# Table of minimum direct gap and surface energy for films with (110) faces

We calculated the minimum direct gap and surface energy of 16 films with (110) faces. The method was PBE. The program was ABINIT. The results are collected in the table below.

| crystal | crystal structure | film | minimum direct gap (eV) | surface energy (J/m²) |
|---|---|---|---|---|
| KBH4(110) | F-43m | 9.4 Å | 5.3 | 0.20 |
| Al2O3(110) | C2/m | 5.7 Å | 4.0 | 1.43 |
| SiO2(110) | I-42d | 7.1 Å | 3.6 | 1.90 |
| KI(110) | CsCl type | 12.3 Å | 3.0 | 0.12 |
| AlN(110) | zinc blende | 6.2 Å | 2.7 | 2.23 |
| BaTe(110) | rock salt | 5.0 Å | 2.5 | 0.40 |
| CsRbPtCl6(110) | F-43m | 3.7 Å | 2.3 | 0.11 |
| PbS(110) | rock salt | 4.2 Å | 1.9 | 0.17 |
| BaSrO2(110) | P4/mmm | 10.9 Å | 1.9 | 0.32 |
| MgO(110) | rock salt | 7.5 Å | 1.9 | 2.18 |
| GaP(110) | zinc blende | 7.8 Å | 1.9 | 0.74 |
| AlB2P3(110) | Cmc2_1 | 15.5 Å | 1.5 | 1.11 |
| InN(110) | zinc blende | 3.6 Å | 1.2 | 1.04 |
| SnS(110) | Pnma | 5.7 Å | 1.1 | 0.38 |
| Ba2Te3(110) | I4_1md | 7.0 Å | 0.7 | 0.32 |
| BN(110) | zinc blende | 3.8 Å | 0.7 | 3.05 |

Sorting the crystals by surface energy does not sort them by minimum direct gap. No clear link between the two appears here.